We calculated the mean nearest-neighbour distance and density of 7 crystals that contain iodine. The method was PET-MAD-S 1.6, and the program was UPET 0.3.1. The results are in the table. The mean atomic mass in the table followed directly from each formula.

| crystal | structure | mean nearest-neighbour distance (Å) | mean atomic mass (u) | density (g/cm³) |
|---|---|---|---|---|
| Cs2PtI3F3 | Fmm2 | 2.504 | 99.8 | 4.89 |
| KSnI3 | cubic perovskite | 3.349 | 107.7 | 3.78 |
| CsRbSnI6 | F-43m | 3.158 | 122.1 | 4.59 |
| Hg2As3I | C2/c | 2.622 | 125.5 | 7.59 |
| BaIF | half-Heusler | 3.284 | 94.4 | 4.31 |
| Cs2Pb2I3Br3 | Pmc2_1 | 3.225 | 130.1 | 5.07 |
| Cs3La3Si2I4 | Cc | 3.229 | 114.9 | 4.33 |

Density and mean nearest-neighbour distance tended to move in opposite directions. A higher density usually came with a smaller mean nearest-neighbour distance. An exception appeared with Hg2As3I. Its density of 7.59 g/cm³ exceeded the 4.89 g/cm³ of Cs2PtI3F3. Its mean nearest-neighbour distance of 2.622 Å was nonetheless larger than that of Cs2PtI3F3, which was 2.504 Å. The density was highest for Hg2As3I (7.59 g/cm³) and lowest for KSnI3 (3.78 g/cm³).